Table of mean nearest-neighbour distance, band gap and effective hole mass for sheets that contain sulfur

Below are 8 sheets that contain sulfur with their mean nearest-neighbour distance, band gap and effective hole mass. The values come from PBEsol calculations run in VASP 6.6.1.

```
crystal,mean nearest-neighbour distance (Å),band gap (eV),hole mass (mₑ)
CrSBr,2.40,0.4,0.370
ZrSn2Se3S3,2.61,0.5,0.313
Sn3Te2Se2S2,2.68,0.5,0.422
Hg2Sb2Se5S,2.49,0.7,0.233
ZrSn2SeS5,2.57,0.7,0.399
Mo3Te3Se2S,2.53,1.4,1.612
W2MoTeSe2S3,2.45,1.6,0.545
Pb2SeSO6,1.77,3.6,6.329
```

Among these crystals, Pb2SeSO6 has the largest effective hole mass (6.329 mₑ) and Hg2Sb2Se5S the smallest effective hole mass (0.233 mₑ). Where the effective hole mass is larger, the band gap is mostly larger too. Compare CrSBr with Hg2Sb2Se5S. With 0.370 mₑ against 0.233 mₑ, CrSBr has the larger effective hole mass. Its band gap, however, is smaller, at 0.4 eV against 0.7 eV.